## Crystals of space group R-3m: elastic constant C13, minimum optical phonon frequency, Poisson's ratio and volume per atom

This table collects 11 crystals of space group R-3m together with their elastic constant C13, minimum optical phonon frequency, Poisson's ratio and volume per atom. The values come from calculations with PET-MAD-S 1.6, run in UPET 0.3.1.

| crystal | C13 (GPa) | min. optical phonon at Γ (cm⁻¹) | Poisson's ratio | volume per atom (Å³) |
|---|---|---|---|---|
| Pb2NCl | 46 | 50.4 | 0.3836 | 22.877 |
| ScGaAs2 | 60 | 116.5 | 0.3772 | 19.832 |
| ZnPbSe2 | 44 | −29.9 | 0.3487 | 23.667 |
| SrCdF4 | 72 | 85.3 | 0.3476 | 14.494 |
| Pb2SeS | 42 | 45.6 | 0.2944 | 28.129 |
| Sc4C3 | 76 | 136.4 | 0.2900 | 16.120 |
| TaSiC2 | 122 | 142.3 | 0.2827 | 9.846 |
| Ta8C5 | 161 | 125.6 | 0.2748 | 13.099 |
| Y4AlN5 | 78 | 79.9 | 0.2653 | 13.403 |
| Zr4HfN5 | 145 | 88.8 | 0.2412 | 12.066 |
| Zr7C3N4 | 130 | 75.9 | 0.2197 | 12.587 |

The Poisson's ratio and the elastic constant C13 tend to move in opposite directions: where the Poisson's ratio is higher, the elastic constant C13 is mostly lower. The trend is not followed by ScGaAs2 and Pb2SeS. The Poisson's ratio of ScGaAs2 is higher (0.3772, against 0.2944 for Pb2SeS), while the elastic constant C13 of ScGaAs2, at 60 GPa, is higher than the 42 GPa of Pb2SeS. The highest Poisson's ratio belongs to Pb2NCl (0.3836), and the lowest to Zr7C3N4 (0.2197).

If you spot a negative number among the phonon frequencies below, read it as an imaginary frequency. Imaginary frequencies mean the structure is not stable in the form shown.